# Table of mean nearest-neighbour distance, density and formation energy for crystals of two elements

Calculated data: mean nearest-neighbour distance, density and formation energy of 20 crystals of two elements. Method: MS-PBEl. Program: VASP.

```
crystal,mean nearest-neighbour distance (Å),density (g/cm³),formation energy (eV/atom)
CaF2 (fluorite),2.4007,3.043,-3.8516
CaF2 (rutile),2.2948,2.571,-3.8114
CaF2 (Pnnm),2.2951,2.570,-3.8114
NbS (I4_1md),2.5084,6.704,-0.8601
Ta2S5 (C2/m),2.3016,3.935,-0.6067
Ir3Si2 (P-3m1),2.4176,15.033,-0.5810
AlPd4 (I4/m),2.7132,10.369,-0.5493
Ta2Se5 (C2/m),2.4242,4.999,-0.3641
NbS (P6_3/mmc),2.4033,5.521,-0.3427
TaAl3 (I4/mmm),2.7217,6.881,-0.3131
AuSn4 (Ccce),2.8691,8.866,-0.1250
VMo3 (Fm-3m),2.6912,9.374,-0.1131
In3Ir2 (P-3m1),2.7230,12.529,-0.1028
BAs (wurtzite),2.0755,5.136,-0.0847
V3Mo (Fm-3m),2.6210,7.451,-0.0745
Co3As (Pm-3n),2.3327,8.983,0.0166
AuSi4 (Ccce),2.4413,6.474,0.2935
Si5C7 (Pm),1.7329,3.310,0.4998
Ru3As (Pm-3n),2.4897,11.099,0.5588
BAs (NiAs type),2.3098,5.778,0.9688
```

Ir3Si2 has the highest density in the table, 15.033 g/cm³. CaF2 (Pnnm) has the lowest density, 2.570 g/cm³. Mean nearest-neighbour distance and density tend to rise together. Where the mean nearest-neighbour distance is larger, the density is mostly higher. An example that breaks the trend is TaAl3, whose mean nearest-neighbour distance of 2.7217 Å is larger than the 2.4176 Å of Ir3Si2, but whose density of 6.881 g/cm³ is lower than the 15.033 g/cm³ of Ir3Si2. A further case runs against the trend. AuSi4 has a larger mean nearest-neighbour distance than Co3As (2.4413 Å and 2.3327 Å). Even so, the density of AuSi4 is lower than that of Co3As (6.474 g/cm³ and 8.983 g/cm³). The 3 crystals that contain calcium have a mean density of 2.728 g/cm³. The others have a mean density of 7.791 g/cm³. For Ir3Si2 and AuSi4, the mean nearest-neighbour distance is close (2.4176 Å, 2.4413 Å). The density is 15.033 g/cm³ for Ir3Si2 and 6.474 g/cm³ for AuSi4.